Consider the following 16 crystals that contain carbon. Their density, shear modulus, volume per atom and bulk modulus were calculated using SevenNet at the SevenNet-l3i5 level, and the results are given in the table.

| crystal | structure | density (g/cm³) | shear modulus (GPa) | volume per atom (Å³) | bulk modulus (GPa) |
|---|---|---|---|---|---|
| Na4CaCS | P-6m2 | 1.9 | 6 | 21.594 | 33 |
| Ag2BC2 | I4/mmm | 6.5 | 12 | 12.756 | 101 |
| VTl2CS | P-6m2 | 8.8 | 27 | 19.092 | 79 |
| Si2GeSnC2 | P3m1 | 4.8 | 33 | 15.581 | 111 |
| TiC | zinc blende | 3.8 | 44 | 13.243 | 172 |
| TaC | zinc blende | 11.3 | 52 | 14.134 | 223 |
| Sc6In2CN | Fm-3m | 4.7 | 55 | 18.399 | 94 |
| TaGaC2 | P6_3mc | 8.6 | 59 | 13.252 | 244 |
| Ti3NbAl2C2 | P-6m2 | 4.6 | 70 | 14.191 | 144 |
| Ti3Nb3Si2C4 | P3m1 | 5.8 | 98 | 12.659 | 192 |
| TiTaWC3 | Imm2 | 11.6 | 132 | 10.689 | 308 |
| Ti3CrC2N2 | Cmmm | 5.3 | 149 | 9.612 | 260 |
| Hf2CN | P4/mmm | 13.2 | 153 | 12.090 | 259 |
| TiTaV2C4 | P2/m | 8.0 | 162 | 9.881 | 292 |
| TiTaVC3 | Imm2 | 8.5 | 170 | 10.222 | 299 |
| Hf4TiC5 | R-3m | 11.3 | 175 | 12.097 | 242 |

Of all the crystals listed, TiTaWC3 has the highest bulk modulus (308 GPa) and Na4CaCS the lowest (33 GPa). Crystals with a larger volume per atom tend, on the whole, to have a lower bulk modulus. Compare TaC with Ag2BC2. The volume per atom of TaC is larger (14.134 Å³ against 12.756 Å³), while its bulk modulus is higher (223 GPa against 101 GPa). We cannot tell from such calculations whether every crystal here can be made, and some are known only on paper.